Results for electron affinity and ionisation energy of films with (11-20) faces

The electron affinity and ionisation energy of 10 films with (11-20) faces have been calculated with optB88-vdW, using VASP 6.6.1. The results are collected in the following table. The crystal structures had been relaxed with PBEsol before these calculations were made.

```
crystal            crystal structure                     film  electron affinity (eV)  ionisation energy (eV)
SrZrBi2(11-20)                  R-3m                    8.6 Å                     3.9                     3.9
CdSnTe2(11-20)                  R-3m                    8.7 Å                     4.6                     4.6
ScInN2(11-20)                   P3m1                    3.5 Å                     3.3                     4.8
GaInSbAs(11-20)                 P3m1                   10.7 Å                     4.3                     5.0
Be3Si3SbP5(11-20)                  –  11 Å, Sb at the surface                     4.8                     5.2
In3As2P(11-20)                  P3m1                    8.5 Å                     4.3                     5.2
B2PN(11-20)                      R3m                    7.2 Å                     5.0                     5.3
Al2CO(11-20)                   P-6m2                    8.6 Å                     3.1                     5.3
BeSiP2(11-20)                      –   11 Å, P at the surface                     5.2                     5.5
MgPbSeS(11-20)                   R3m                    4.0 Å                     3.0                     5.5
```

The values show no evident connection between the electron affinity and the ionisation energy. Among the crystals, 4 contain phosphorus. Their mean ionisation energy is 5.3 eV, against 4.8 eV for the remainder.